Below are the defect formation energy, outward shift of the neighbours and maximum shift of a host atom of 13 zinc vacancies. Every value was computed with SevenNet-l3i5 using SevenNet 0.13.0.

```
crystal      crystal structure                                                               defect  defect formation energy (eV)  mean outward shift of neighbours (Å)  max. shift of a host atom (Å)
ZnCdO2                    Pmm2  Zn vacancy, +1% biaxial strain in the (100) plane, cell of 31 atoms                          4.81                                 0.462                          0.486
Zn5CdO6                     R3                           Zn vacancy (site 1 of 3), cell of 23 atoms                          5.18                                 0.293                          0.531
Mg2ZnCdO4                 P4mm                                         Zn vacancy, cell of 31 atoms                          3.15                                 0.146                          0.156
MgZnO2                    P3m1                           Zn vacancy (site 1 of 3), cell of 47 atoms                          4.02                                 0.093                          0.122
Mg3ZnO4                   R-3m                                         Zn vacancy, cell of 31 atoms                          4.62                                 0.082                          0.089
ZnHgSeS                    R3m                                         Zn vacancy, cell of 27 atoms                          1.99                                 0.064                          0.243
Zn2Cd3SeS4                 R3m                  Zn vacancy (next to 3 S and 1 Se), cell of 29 atoms                          3.14                                 0.035                          0.226
Mg2Zn3CdSe6               P3m1                           Zn vacancy (site 1 of 3), cell of 35 atoms                          3.23                                 0.009                          0.135
Zn3TeSeS                  P3m1                  Zn vacancy (next to 3 S and 1 Se), cell of 23 atoms                          2.35                                -0.030                          0.147
Zn2Cd4PdPt                Pmm2           Zn vacancy (next to 8 Cd, 2 Pd and 2 Zn), cell of 31 atoms                          0.05                                -0.045                          0.435
MgZn2S3                   P3m1                           Zn vacancy (site 2 of 2), cell of 23 atoms                          4.30                                -0.080                          0.107
Cu2ZnSnS4                I-42m                                         Zn vacancy, cell of 31 atoms                          2.14                                -0.086                          0.092
Zn2Cd2TeS3                Pmm2                  Zn vacancy (next to 2 S and 2 Te), cell of 31 atoms                          1.82                                -0.117                          0.294
```

The Zn vacancy in Zn5CdO6 has the highest defect formation energy in the table, at 5.18 eV, while the Zn vacancy in Zn2Cd4PdPt has the lowest defect formation energy, at 0.05 eV. Crystals with a higher defect formation energy mostly show a larger outward shift of the neighbours as well, with some exceptions.

One exception is the Zn vacancy in MgZn2S3 against the Zn vacancy in ZnHgSeS: the Zn vacancy in MgZn2S3 has the higher defect formation energy (4.30 eV against 1.99 eV), yet its outward shift of the neighbours is smaller, at -0.080 Å compared with 0.064 Å. The mean defect formation energy is 4.36 eV for the 5 crystals that contain oxygen and 2.38 eV for all the others. All defects are taken as neutral, with energies referred to the pure elements for any atoms added or removed.